Computed density and mean nearest-neighbour distance of selected crystals of space group I-42d

Listed here are the density and mean nearest-neighbour distance of 9 crystals of space group I-42d, as obtained from PBEsol calculations run in the unnamed plane-wave code.

| crystal | density (g/cm³) | mean nearest-neighbour distance (Å) |
|---|---|---|
| AlInP2 | 3.7 | 2.41 |
| MgSiSb2 | 4.1 | 2.64 |
| In2AsP | 5.2 | 2.57 |
| AlAgTe2 | 5.4 | 2.66 |
| SiPbP2 | 5.7 | 2.42 |
| InCuSe2 | 5.8 | 2.45 |
| AgInTe2 | 6.0 | 2.76 |
| HgZnTe2 | 7.0 | 2.68 |
| Tl2GeTe | 7.3 | 2.75 |

On the whole, a larger mean nearest-neighbour distance goes together with a higher density in this table. The tendency does not hold for MgSiSb2 and SiPbP2. With 2.64 Å against 2.42 Å, MgSiSb2 has the larger mean nearest-neighbour distance, but with 4.1 g/cm³ against 5.7 g/cm³, its density is lower. AlAgTe2 and InCuSe2 form a further exception. Of the two, AlAgTe2 has the larger mean nearest-neighbour distance, 2.66 Å versus 2.45 Å for InCuSe2. Its density, however, is lower: 5.4 g/cm³ for AlAgTe2 and 5.8 g/cm³ for InCuSe2.